# Calculated surface energy and mean nearest-neighbour distance of films with (100) faces

The table lists the surface energy and mean nearest-neighbour distance of 13 films with (100) faces, which we calculate with PET-OMAD-S in UPET.

```
crystal          crystal structure    film  surface energy (J/m²)  mean nearest-neighbour distance (Å)
KAgSb2S4(100)                   C2  10.2 Å                  0.158                               2.5241
Li2Bi2Se3S(100)               Imm2   5.6 Å                  0.165                               2.6039
TaVO5(100)                  Pmn2_1   9.4 Å                  0.630                               1.7662
InAu3Sb2(100)               I4/mmm   7.9 Å                  0.652                               2.7447
Zr4As4C(100)                I4/mmm   4.6 Å                  0.712                               2.4247
VO2(100)                  P4_2/mnm  11.3 Å                  0.722                               1.8377
Al4GaAs2P3(100)               Imm2   5.9 Å                  0.924                               2.3638
Pt4SiGe(100)                  C2/m   6.6 Å                  1.381                               2.4005
Zr3Ga2(100)                 P4/mbm   3.6 Å                  2.132                               2.8066
TaNbAsP(100)                  Imm2   8.4 Å                  2.552                               2.4883
TiTa2W3(100)                  P2/m   8.4 Å                  3.249                               2.6284
ReMo2(100)                    Fmmm   6.2 Å                  3.384                               2.5419
Sc4AlN5(100)                  C2/m   9.0 Å                  3.418                               2.0422
```

Sc4AlN5(100) gives the highest surface energy, 3.418 J/m². At the other end, KAgSb2S4(100) gives 0.158 J/m². In this table the surface energy and the mean nearest-neighbour distance show no clear relation.